Calculated volume per atom, formation energy and density for crystals that contain selenium

For 10 crystals that contain selenium, we calculated the volume per atom, formation energy and density with rev-vdW-DF2, running VASP. Here is what came out. We did not calculate the mean atomic mass. It is simply worked out from the formula.

```json
[
  {"crystal": "ZrMoSe4", "structure": "P-6m2", "mean atomic mass (u)": 83.8, "volume per atom (Å³)": 22.7, "formation energy (eV/atom)": -0.8784, "density (g/cm³)": 6.1},
  {"crystal": "SiSn3Se4S4", "structure": "P-3m1", "mean atomic mass (u)": 69.0, "volume per atom (Å³)": 23.3, "formation energy (eV/atom)": -0.3772, "density (g/cm³)": 4.9},
  {"crystal": "GeSnSe4", "structure": "P-3m1", "mean atomic mass (u)": 84.5, "volume per atom (Å³)": 24.4, "formation energy (eV/atom)": -0.2142, "density (g/cm³)": 5.7},
  {"crystal": "Ga3InSe3S", "structure": "P3m1", "mean atomic mass (u)": 74.1, "volume per atom (Å³)": 25.2, "formation energy (eV/atom)": -0.5558, "density (g/cm³)": 4.9},
  {"crystal": "ZnSnSeS", "structure": "R3m", "mean atomic mass (u)": 73.8, "volume per atom (Å³)": 26.1, "formation energy (eV/atom)": -0.5136, "density (g/cm³)": 4.7},
  {"crystal": "Mg2Ge2Te3Se3", "structure": "Cm", "mean atomic mass (u)": 81.4, "volume per atom (Å³)": 26.8, "formation energy (eV/atom)": -0.3979, "density (g/cm³)": 5.0},
  {"crystal": "In8Se7S", "structure": "R3m", "mean atomic mass (u)": 94.0, "volume per atom (Å³)": 29.7, "formation energy (eV/atom)": -0.4919, "density (g/cm³)": 5.3},
  {"crystal": "Bi2TeSe2", "structure": "C2/m", "mean atomic mass (u)": 140.7, "volume per atom (Å³)": 31.0, "formation energy (eV/atom)": -0.3406, "density (g/cm³)": 7.5},
  {"crystal": "BiSb3Te4Se2", "structure": "R3m", "mean atomic mass (u)": 124.3, "volume per atom (Å³)": 31.2, "formation energy (eV/atom)": -0.2017, "density (g/cm³)": 6.6},
  {"crystal": "CdSnTeSe", "structure": "P-6m2", "mean atomic mass (u)": 109.4, "volume per atom (Å³)": 36.6, "formation energy (eV/atom)": -0.2268, "density (g/cm³)": 5.0}
]
```

At the top end of the volume per atom column is CdSnTeSe (36.6 Å³), and at the bottom end is ZrMoSe4 (22.7 Å³). On the whole, the volume per atom follows the mean atomic mass upward, although some crystals may not fit the trend. ZrMoSe4 and ZnSnSeS go against this. The mean atomic mass of ZrMoSe4 is higher (83.8 u versus 73.8 u), but its volume per atom, 22.7 Å³, is smaller than the 26.1 Å³ of ZnSnSeS.